## Calculated electron affinity, ionisation energy and band gap of films with (11-20) faces

For 17 films with (11-20) faces, the electron affinity, ionisation energy and band gap were calculated with LDA, using VASP 6.6.1. The table collects the results. All calculations start from structures that had been relaxed with PBEsol.

```
crystal	crystal structure	film	electron affinity (eV)	ionisation energy (eV)	band gap (eV)
In2CO(11-20)	P-6m2	3.9 Å	4.880	5.101	0.2
Si3Ge2C(11-20)	P3m1	3.6 Å	4.590	5.120	0.5
GaInSbAs(11-20)	R3m	10.8 Å	4.404	4.873	0.5
Ge3TeSeS(11-20)	P3m1	9.9 Å	4.348	4.892	0.5
GeSn4Te5(11-20)	R-3m	8.8 Å	4.304	4.637	0.3
AlIn2AsP2(11-20)	P3m1	8.2 Å	4.270	5.454	1.2
GaIn2As3(11-20)	P3m1	8.4 Å	4.259	5.127	0.9
ZnSiCS(11-20)	R3m	9.9 Å	4.232	5.221	1.0
SrCdSnH2(11-20)	P3m1	11.9 Å	4.156	4.479	0.3
GaAs(11-20)	wurtzite	8.0 Å	4.082	5.386	1.3
K3Na2Bi5S10(11-20)	–	10 Å, Na at the surface	3.983	5.018	1.0
AlInSbAs(11-20)	R3m	4.3 Å	3.925	5.397	1.5
AlGaInAs3(11-20)	P3m1	4.1 Å	3.921	5.510	1.6
LiAgCl2(11-20)	R3m	6.0 Å	3.874	6.662	2.8
CuH(11-20)	wurtzite	5.7 Å	3.794	4.573	0.8
SiGe2Sn(11-20)	R3m	8.2 Å, H-capped	3.715	4.660	0.9
NaScO2(11-20)	R-3m	9.4 Å	1.762	4.889	3.1
```

Of all entries, NaScO2(11-20) shows the largest band gap and In2CO(11-20) the smallest band gap. Crystals with a larger band gap mostly have a smaller electron affinity. AlIn2AsP2(11-20) and CuH(11-20) go against the tendency. With 1.2 eV against 0.8 eV, the band gap of AlIn2AsP2(11-20) is larger, while its electron affinity, 4.270 eV, is larger than that of CuH(11-20), 3.794 eV.